Overview of the calculated electron affinity, ionisation energy and surface energy of films with (11-20) faces

Listed below are the electron affinity, ionisation energy and surface energy of 11 films with (11-20) faces, as calculated with PBE using Quantum ESPRESSO.

| crystal | crystal structure | film | electron affinity (eV) | ionisation energy (eV) | surface energy (J/m²) |
|---|---|---|---|---|---|
| SrZn2N2(11-20) | P-3m1 | 5.4 Å | 3.4 | 3.42 | 1.1 |
| CaAl2SiPb(11-20) | P3m1 | 4.3 Å | 3.5 | 4.25 | 0.6 |
| SiGe2C(11-20) | P3m1 | 3.6 Å | 4.4 | 4.40 | 0.5 |
| Al2InSb3(11-20) | P3m1 | 4.5 Å | 3.7 | 5.03 | 0.4 |
| In5As2P2N(11-20) | R3m | 4.2 Å | 3.8 | 5.31 | 0.3 |
| Al2SbAs(11-20) | R3m | 4.2 Å | 3.7 | 5.36 | 0.5 |
| Zn3Cd2Te3Se2(11-20) | R3m | 6.6 Å | 3.9 | 5.44 | 0.2 |
| CdS(11-20) | NiAs type | 11.5 Å | 4.7 | 6.15 | 0.3 |
| NiAs2O6(11-20) | P-31m | 9.7 Å | 6.0 | 6.78 | 1.0 |
| LiTaO3(11-20) | R3c | 7.8 Å | 3.9 | 7.00 | 1.3 |
| LiNiIO6(11-20) | P312 | 9.9 Å | 7.2 | 7.26 | 1.2 |

The electron affinity is largest for LiNiIO6(11-20) (7.2 eV) and smallest for SrZn2N2(11-20) (3.4 eV). In general, a larger electron affinity is accompanied by a higher ionisation energy.

Counter to this tendency, the ionisation energy of SiGe2C(11-20) (4.40 eV) is lower than that of Al2SbAs(11-20) (5.36 eV), even though the electron affinity of SiGe2C(11-20) is larger (4.4 eV vs 3.7 eV). Among the crystals in the table, 3 contain oxygen. Their mean electron affinity is 5.7 eV, while that of the others is 3.9 eV.